For 16 crystals of space group I-4m2 we calculated the effective electron mass, Debye temperature and elastic constant C12 with r2SCAN in VASP, and the results are gathered in the table below. Unlike the other columns, the mean atomic mass comes straight from the formula rather than from the calculations.

```
crystal     electron mass (mₑ)  mean atomic mass (u)  elastic Debye temperature (K)  C12 (GPa)
Mg3Hg2S5                 0.233                 63.44                          236.5       36.7
AlGa2N3                  0.226                 34.74                          704.3       55.5
ZrSiGeSnO8               0.431                 36.55                          618.5       66.2
AlGa2As3                 0.083                 65.20                          363.6       25.2
ZrHfSiGeO8               2.147                 41.54                          605.9       79.2
In3As2P                  0.027                 87.55                          265.3       26.6
ScAl2N3                  0.487                 23.49                          705.6       54.4
Sc2AgAsSe2               1.150                 71.77                          156.5       46.1
Ti2SiGeO8                3.590                 27.04                          706.1      129.1
Ga2InAs3                 0.031                 79.84                          302.1       25.2
Mg3Hg2Se5                0.145                 86.90                          193.8       30.4
Al2GaSb3                 0.112                 81.49                          287.4       21.7
Be2Cd3Se4S               0.157                 70.32                          252.2       32.6
Mg3Hg2Te5                0.134                111.21                          164.8       22.1
Al4GaAs3N2               0.213                 43.04                          486.3       56.5
GaIn2As2P                0.038                 80.03                          295.3       25.9
```

The Debye temperature ranges from 156.5 K for Sc2AgAsSe2 up to 706.1 K for Ti2SiGeO8. As a rule of thumb for this table, a higher mean atomic mass goes along with a lower Debye temperature, though not in every case.

The tendency does not hold for In3As2P and Sc2AgAsSe2. Although the mean atomic mass of In3As2P is higher (87.55 u against 71.77 u), its Debye temperature is higher than that of Sc2AgAsSe2 (265.3 K against 156.5 K). Likewise, Ga2InAs3 has a higher mean atomic mass than Mg3Hg2S5, with 79.84 u against 63.44 u, and still its Debye temperature of 302.1 K is higher than the 236.5 K found for Mg3Hg2S5. Splitting the table helps here: the 3 crystals that contain germanium reach a mean Debye temperature of 643.5 K, and the remaining ones 339.5 K. A clean trend appears in the series Mg3Hg2S5 236.5 K, Mg3Hg2Se5 193.8 K, Mg3Hg2Te5 164.8 K: as one element is exchanged for the next one down its group, the Debye temperature goes down at each step.